Results: mean nearest-neighbour distance and surface energy of films with (001) faces

For 8 films with (001) faces, the mean nearest-neighbour distance and surface energy were computed with MACE-MPA-0 using MACE, and the results are collected in the following table.

```
crystal	crystal structure	film	mean nearest-neighbour distance (Å)	surface energy (J/m²)
MgO(001)	rock salt	17.0 Å	2.119	0.7
GaPt(001)	P2_13	5.0 Å	2.506	0.9
HfN(001)	rock salt	11.2 Å	2.210	1.4
SiGeO4(001)	P2_1	14.3 Å	1.654	1.4
ZrO2(001)	P4_2/mnm	8.1 Å	2.032	1.7
ZrTa2C3(001)	I4/mmm	6.8 Å	2.216	2.2
NbB(001)	Cmcm	4.8 Å	2.055	3.1
W(001)	bcc	9.6 Å	2.709	4.1
```

The mean nearest-neighbour distances and surface energies in the table show no consistent connection. The smallest mean nearest-neighbour distance was calculated for SiGeO4(001), 1.654 Å, whereas W(001) reaches the largest mean nearest-neighbour distance in the set, 2.709 Å.